Below are Young's modulus, Poisson's ratio and longitudinal speed of sound of 15 crystals of space group I4/mmm. None of the values is measured. They were computed in VASP 6.6.1 with r2SCAN. Mean atomic mass comes from the chemical formula, not from the calculations.

```json
[
  {"crystal": "CrSi2", "Young's modulus (GPa)": 443, "Poisson's ratio": 0.160, "mean atomic mass (u)": 36.1, "longitudinal speed of sound (km/s)": 9.6},
  {"crystal": "MoSi2", "Young's modulus (GPa)": 453, "Poisson's ratio": 0.156, "mean atomic mass (u)": 50.7, "longitudinal speed of sound (km/s)": 8.7},
  {"crystal": "NbAl5Ni2", "Young's modulus (GPa)": 241, "Poisson's ratio": 0.231, "mean atomic mass (u)": 43.2, "longitudinal speed of sound (km/s)": 7.3},
  {"crystal": "WSi2", "Young's modulus (GPa)": 480, "Poisson's ratio": 0.158, "mean atomic mass (u)": 80.0, "longitudinal speed of sound (km/s)": 7.2},
  {"crystal": "Zr2N2O", "Young's modulus (GPa)": 113, "Poisson's ratio": 0.381, "mean atomic mass (u)": 45.3, "longitudinal speed of sound (km/s)": 7.1},
  {"crystal": "FeO", "Young's modulus (GPa)": 185, "Poisson's ratio": 0.336, "mean atomic mass (u)": 35.9, "longitudinal speed of sound (km/s)": 6.8},
  {"crystal": "W2S5O", "Young's modulus (GPa)": 124, "Poisson's ratio": 0.323, "mean atomic mass (u)": 68.0, "longitudinal speed of sound (km/s)": 6.0},
  {"crystal": "Ca4As2O", "Young's modulus (GPa)": 110, "Poisson's ratio": 0.206, "mean atomic mass (u)": 46.6, "longitudinal speed of sound (km/s)": 6.0},
  {"crystal": "V2Sn", "Young's modulus (GPa)": 200, "Poisson's ratio": 0.292, "mean atomic mass (u)": 73.5, "longitudinal speed of sound (km/s)": 5.8},
  {"crystal": "WGe2", "Young's modulus (GPa)": 368, "Poisson's ratio": 0.180, "mean atomic mass (u)": 109.7, "longitudinal speed of sound (km/s)": 5.7},
  {"crystal": "NbAl5Pt2", "Young's modulus (GPa)": 185, "Poisson's ratio": 0.291, "mean atomic mass (u)": 77.2, "longitudinal speed of sound (km/s)": 5.4},
  {"crystal": "Ge", "Young's modulus (GPa)": 101, "Poisson's ratio": 0.245, "mean atomic mass (u)": 72.6, "longitudinal speed of sound (km/s)": 4.9},
  {"crystal": "Cu5Ag3", "Young's modulus (GPa)": 120, "Poisson's ratio": 0.354, "mean atomic mass (u)": 80.2, "longitudinal speed of sound (km/s)": 4.5},
  {"crystal": "Ca4Bi2O", "Young's modulus (GPa)": 83, "Poisson's ratio": 0.222, "mean atomic mass (u)": 84.9, "longitudinal speed of sound (km/s)": 4.2},
  {"crystal": "Ag2Te", "Young's modulus (GPa)": 6, "Poisson's ratio": 0.482, "mean atomic mass (u)": 114.4, "longitudinal speed of sound (km/s)": 2.7}
]
```

For Young's modulus, WSi2 leads with 480 GPa. Ag2Te comes last with 6 GPa. Sorting by Young's modulus roughly sorts by longitudinal speed of sound too. The crystals with a higher Young's modulus mostly show a higher longitudinal speed of sound. WGe2 and Zr2N2O form an exception. WGe2 has a higher Young's modulus (368 GPa against 113 GPa). Its longitudinal speed of sound is lower all the same (5.7 km/s against 7.1 km/s). The 3 crystals that contain silicon have a mean Young's modulus of 459 GPa. The others average 153 GPa.